## Table of formation energy and density of states near the Fermi level for crystals that contain nitrogen

Listed below are 20 crystals that contain nitrogen with their formation energy and density of states near the Fermi level. These are calculated values, obtained with PBE in CP2K.

| crystal | structure | formation energy (eV/atom) | DOS within 0.2 eV of the Fermi level (states/eV per atom) |
|---|---|---|---|
| PdN2 | I4_1/amd | 1.806 | 0.845 |
| CdGeN2 | R3m | 0.365 | 0.135 |
| Ga3CoN | R3m | 0.221 | 0.666 |
| AlIn2AsN2 | P3m1 | -0.066 | 0.250 |
| AlGa3AsN3 | Amm2 | -0.276 | 0.096 |
| Ga5AsP3N | Cm | -0.333 | 0.009 |
| Sc2InBiN4 | P4/mmm | -0.506 | 0.124 |
| TiMoCN | P3m1 | -0.546 | 0.368 |
| Ca2N | R-3m | -0.741 | 0.297 |
| TaMoN | P4/nmm | -0.854 | 0.251 |
| LaNiBN | P4/nmm | -0.942 | 0.416 |
| ZrNb4C2N3 | R3m | -0.982 | 0.416 |
| HfMoN2 | Imm2 | -1.012 | 0.366 |
| ZrHfSiN3 | P3m1 | -1.073 | 0.324 |
| MgHf2IN3 | P4/mmm | -1.310 | 0.218 |
| HfNb2N3 | P-3m1 | -1.330 | 0.450 |
| ZrVN2 | Pmmn | -1.365 | 0.515 |
| HfVN2 | Pmmn | -1.412 | 0.488 |
| Zr2HfCN2 | I4/mmm | -1.573 | 0.263 |
| Hf2TiN3 | I4/mmm | -1.877 | 0.341 |

In this table, the formation energy and the density of states near the Fermi level do not appear to be related in any clear way. The mean formation energy is -1.370 eV/atom for the 7 crystals that contain hafnium, against -0.325 eV/atom for the rest.